Minimum direct gap and electron affinity in a set of films with (100) faces

Listed below are 9 films with (100) faces together with their minimum direct gap and electron affinity, each obtained from a PBE+D4 calculation in CP2K. Note on method: the structures were relaxed with PBEsol ahead of, and independently of, the calculations reported here.

```json
[
  {"crystal": "Sr4Sb2O(100)", "crystal structure": "I4/mmm", "film": "9.9 Å", "minimum direct gap (eV)": 0.43, "electron affinity (eV)": 2.273},
  {"crystal": "Ca4P2O(100)", "crystal structure": "I4/mmm", "film": "8.9 Å", "minimum direct gap (eV)": 0.91, "electron affinity (eV)": 1.980},
  {"crystal": "SiO2(100)", "crystal structure": "Pna2_1", "film": "5.1 Å", "minimum direct gap (eV)": 6.76, "electron affinity (eV)": 1.895},
  {"crystal": "In5Sb2As3(100)", "crystal structure": "I-4m2", "film": "4.4 Å", "minimum direct gap (eV)": 0.96, "electron affinity (eV)": 3.792},
  {"crystal": "MgZn2Te2Se(100)", "crystal structure": "Imm2", "film": "6.4 Å", "minimum direct gap (eV)": 1.96, "electron affinity (eV)": 3.435},
  {"crystal": "Ga2O3(100)", "crystal structure": "C2/m", "film": "11.9 Å", "minimum direct gap (eV)": 2.26, "electron affinity (eV)": 4.775},
  {"crystal": "CsSrBr3(100)", "crystal structure": "Pnma", "film": "16.8 Å", "minimum direct gap (eV)": 4.16, "electron affinity (eV)": 2.430},
  {"crystal": "In3AsP2(100)", "crystal structure": "I-4m2", "film": "8.4 Å", "minimum direct gap (eV)": 1.14, "electron affinity (eV)": 4.004},
  {"crystal": "Zn2HgSeS2(100)", "crystal structure": "Imm2", "film": "7.9 Å", "minimum direct gap (eV)": 1.58, "electron affinity (eV)": 4.156}
]
```

The electron affinity ranges from 1.895 eV for SiO2(100) up to 4.775 eV for Ga2O3(100). The minimum direct gap and the electron affinity do not appear to be related in any consistent way here.